## Results for crystals that contain nitrogen: degree of spin polarisation near the Fermi level, net spin moment per atom and density of states near the Fermi level

For 7 crystals that contain nitrogen, the degree of spin polarisation near the Fermi level, net spin moment per atom and density of states near the Fermi level were calculated with PBEsol using CP2K. The results are tabulated below. Before these calculations, the structures were relaxed with r2SCAN. Unlike the other columns, the mean atomic mass came from the formula rather than from the calculations.

```
crystal             degree of spin polarisation (%)  mean atomic mass (u)  net moment per atom (μB)  DOS within 0.2 eV of the Fermi level (states/eV per atom)
Ba2VPN4 (P4mm)                                   10                    52                      0.11                                                       0.23
Zr2HfCrN4 (C2/m)                                 19                    59                      0.27                                                       0.42
TaCrN2 (P4/mmm)                                  21                    65                      0.68                                                       0.45
TaVN2 (P4/mmm)                                   34                    65                      0.30                                                       0.66
HfNbV2N4 (P4/mmm)                                41                    54                      0.32                                                       0.70
Ta2Nb2CrN5 (P-6m2)                               65                    67                      0.08                                                       0.28
NbCrN2 (P-6m2)                                   74                    43                      0.20                                                       0.60
```

The largest net spin moment per atom in the table belonged to TaCrN2 (0.68 μB), the smallest to Ta2Nb2CrN5 (0.08 μB). A larger net spin moment per atom tended to go with a higher density of states near the Fermi level. TaCrN2 and TaVN2 went against this tendency. TaCrN2 had the larger net spin moment per atom (0.68 μB against 0.30 μB), yet its density of states near the Fermi level (0.45 states/eV per atom) was lower than that of TaVN2 (0.66 states/eV per atom).